This table covers 8 films that contain cadmium and gives electron affinity, ionisation energy and minimum direct gap for each. The values come from PBE+D3 calculations run in GPAW 26.7.0. Before these calculations, each structure was relaxed with PBE.

<table>
<tr><th>crystal</th><th>crystal structure</th><th>film</th><th>electron affinity (eV)</th><th>ionisation energy (eV)</th><th>minimum direct gap (eV)</th></tr>
<tr><td>CaCdF4(100)</td><td>Pmmn</td><td>7.8 Å</td><td>3.26</td><td>7.054</td><td>3.791</td></tr>
<tr><td>MgZnCdTe3(11-20)</td><td>P3m1</td><td>4.5 Å</td><td>3.27</td><td>5.590</td><td>2.322</td></tr>
<tr><td>Cd2TeSe(11-20)</td><td>P3m1</td><td>4.5 Å</td><td>3.59</td><td>5.723</td><td>2.136</td></tr>
<tr><td>ZnCdTe2(11-20)</td><td>P3m1</td><td>9.0 Å</td><td>3.62</td><td>5.388</td><td>1.769</td></tr>
<tr><td>CdHgTeSe(11-20)</td><td>R3m</td><td>6.8 Å</td><td>4.11</td><td>5.224</td><td>1.113</td></tr>
<tr><td>CdTe(10-10)</td><td>wurtzite</td><td>16.2 Å</td><td>4.18</td><td>5.295</td><td>1.114</td></tr>
<tr><td>CdS(10-10)</td><td>wurtzite</td><td>18.2 Å</td><td>4.69</td><td>5.964</td><td>1.273</td></tr>
<tr><td>CdSnO3(100)</td><td>C2/m</td><td>17.4 Å</td><td>6.08</td><td>6.850</td><td>0.775</td></tr>
</table>

The minimum direct gap ranges from 0.775 eV for CdSnO3(100) to 3.791 eV for CaCdF4(100). Minimum direct gap and electron affinity run in opposite directions, as a rule. A larger minimum direct gap mostly comes with a smaller electron affinity. CdS(10-10) and CdHgTeSe(11-20) go against this. CdS(10-10) has the larger minimum direct gap (1.273 eV against 1.113 eV) but the larger electron affinity (4.69 eV against 4.11 eV).